### Data set: crystals of space group P-62c that contain oxygen and their lattice parameter c and minimum direct gap

The table lists 10 crystals of space group P-62c that contain oxygen together with their lattice parameter c and minimum direct gap. All values were calculated with PBEsol in VASP.

| crystal | c (Å) | minimum direct gap (eV) |
|---|---|---|
| BaAlGaBr2O3 | 10.8492 | 2.7 |
| BaAlGaCl2O3 | 10.1144 | 3.2 |
| BaAlPO3F2 | 9.3159 | 0.5 |
| BaAlBO3F2 | 9.2755 | 6.4 |
| BaBe3O4 | 9.2141 | 4.3 |
| Be3PbO4 | 8.9877 | 3.4 |
| CaBe3O4 | 8.7122 | 3.8 |
| BaAlAsO3F2 | 8.3449 | 2.5 |
| BaAlGaO3F2 | 8.2057 | 4.0 |
| BaAlGaH2O3 | 7.6963 | 2.7 |

Now we compare the minimum direct gap with the lattice parameter c. In this table, no clear relation between them can be seen. For BaAlGaBr2O3 the lattice parameter c is 10.8492 Å, the largest value in the table. For BaAlGaH2O3 it is 7.6963 Å, the smallest value.